The table lists the band gap, density and volume per atom of 8 crystals that contain sodium, calculated with GFN1-xTB in tblite 0.8.0. Unlike the other columns, the mean atomic mass comes directly from the formula.

```
crystal            band gap (eV)  mean atomic mass (u)  density (g/cm³)  volume per atom (Å³)
NaC12 (P6/mmm)               0.0                  12.9             2.31                 9.235
NaCdC12 (P6/mmm)             0.0                  20.0             2.65                12.500
NaAg3Cl4 (P-43m)             3.2                  61.1             3.78                26.834
NaMo6Se8 (R-3)               0.0                  82.0             6.73                20.227
NaAg4Br5 (C2/m)              2.1                  85.4             5.74                24.696
NaLiAg6I8 (F-43m)            2.9                 105.8             4.92                35.683
NaAg3I4 (P-43m)              2.9                 106.8             4.80                36.927
NaAg4I5 (C2/m)               2.0                 108.9             6.19                29.204
```

The volume per atom ranges from 9.235 Å³ for NaC12 to 36.927 Å³ for NaAg3I4. Crystals with a larger volume per atom mostly have a higher mean atomic mass as well. The tendency does not hold for NaAg3Cl4 and NaMo6Se8. Although NaAg3Cl4 has the larger volume per atom of the two (26.834 Å³, 20.227 Å³), its mean atomic mass of 61.1 u is lower than the 82.0 u of NaMo6Se8. The 5 crystals that contain silver have a mean volume per atom of 30.669 Å³. The others average 13.987 Å³.